The mean nearest-neighbour distance and density of crystals of three elements

In this table you will find 17 crystals of three elements. I computed their mean nearest-neighbour distance and density with r2SCAN, running the unnamed code.

```
crystal            mean nearest-neighbour distance (Å)  density (g/cm³)
Ni2BC (Cc)                                       1.769              7.2
Ga3RuC4 (Immm)                                   1.815              6.3
TiNbN2 (R3m)                                     1.991              5.5
Hf2NbO6 (P-3m1)                                  2.172              9.5
Y3Al2N5 (Immm)                                   2.214              5.2
Ga2Ni6B (P-62m)                                  2.237              8.8
GeSn3C2 (I-4m2)                                  2.264              6.3
NiRu3Si8 (Pm-3m)                                 2.337              5.7
Ga2Co3Sn2 (Immm)                                 2.495              8.8
TaPdSi (P-62m)                                   2.498             11.7
Y2Sc2O (P4/mmm)                                  2.524              4.3
Al2RhIr (Heusler)                                2.586             10.9
Ti4CoIr7 (C2/m)                                  2.595             14.5
Hf3SnSe8 (P2)                                    2.626              7.0
CaZn3Ga (I4mm)                                   2.642              5.4
ScZrHg6 (P-6m2)                                  3.023             13.0
CaY6Au (P-6m2)                                   3.419              5.3
```

In this set, the mean nearest-neighbour distance and the density appear to vary independently of each other. I would single out Ti4CoIr7 and CaZn3Ga: close in mean nearest-neighbour distance (2.595 Å, 2.642 Å), clearly apart in density (14.5 g/cm³, 5.4 g/cm³). I find the highest density for Ti4CoIr7, at 14.5 g/cm³, and the lowest for Y2Sc2O, at 4.3 g/cm³. Among the 3 crystals that contain yttrium, the density averages 4.9 g/cm³. Among the others it averages 8.6 g/cm³.